### The band gaps of crystals of space group R3m that contain sulfur

Here are the band gaps I calculated for 11 crystals of space group R3m that contain sulfur, using rSCAN as implemented in GPAW 26.7.0. Before these calculations, the structures were relaxed with PBE+D3(BJ). Unlike the other columns, the mean atomic mass was not calculated but simply taken from the formula.

| crystal | mean atomic mass (u) | band gap (eV) |
|---|---|---|
| Al2SeS | 41.25 | 1.575 |
| Ga2SeS | 62.62 | 1.502 |
| InS | 73.44 | 1.107 |
| WS2 | 82.65 | 0.996 |
| WSeS | 98.29 | 0.930 |
| In2SeS | 85.17 | 0.891 |
| MoS2 | 53.36 | 0.852 |
| NbSeS | 67.98 | 0.000 |
| NbS2 | 52.34 | 0.000 |
| NbTeS | 84.19 | 0.000 |
| TaS2 | 81.69 | 0.000 |

The mean atomic mass and the band gap do not seem to be connected in any obvious way here. Take Al2SeS 1.575 eV, Ga2SeS 1.502 eV, In2SeS 0.891 eV, where one element moves down its group and the rest stay the same. The band gap goes down at every step.

Averaged over the 3 crystals that contain niobium, the band gap is 0.000 eV, compared with 0.982 eV for the rest. For WS2 and TaS2 the mean atomic mass is nearly the same, 82.65 u against 81.69 u, whereas the band gap differs markedly, 0.996 eV against 0.000 eV.